### Density and volume per atom for a set of crystals of space group R-3m

For 13 crystals of space group R-3m I computed density and volume per atom at the PBEsol level in VASP 6.6.1. The table gives the values. The mean atomic mass is given by the formula and was not part of the calculations.

```
crystal  density (g/cm³)  mean atomic mass (u)  volume per atom (Å³)
K                   0.92                 39.10                 70.66
GeCN2               3.61                 28.16                 12.95
Sr2SeS              4.21                 71.57                 28.26
Cs2BrF              4.33                 91.18                 34.98
CsPbBr3             4.76                115.96                 40.45
BaSrO2              5.63                 64.24                 18.96
SnSe2               5.68                 92.22                 26.97
LaAgS2              5.90                 77.72                 21.89
MgIn2N2             6.49                 56.39                 14.43
In                  7.17                114.82                 26.61
Nb2BiN             10.29                102.20                 16.50
PdRh               12.43                104.66                 13.98
AgAu               15.06                152.42                 16.81
```

Crystals with a higher density mostly have a higher mean atomic mass as well. This does not hold for MgIn2N2 and Cs2BrF. Although MgIn2N2 has the higher density (6.49 g/cm³ against 4.33 g/cm³), its mean atomic mass of 56.39 u is lower than that of Cs2BrF, 91.18 u.

I find Cs2BrF less dense than MgIn2N2 despite its heavier atoms. The volume per atom explains it: 34.98 Å³ against 14.43 Å³. Density is mean atomic mass over volume per atom, so the larger volume of Cs2BrF more than offsets its heavier atoms. The largest value of density in this set, 15.06 g/cm³, is that of AgAu. The smallest, 0.92 g/cm³, is that of K.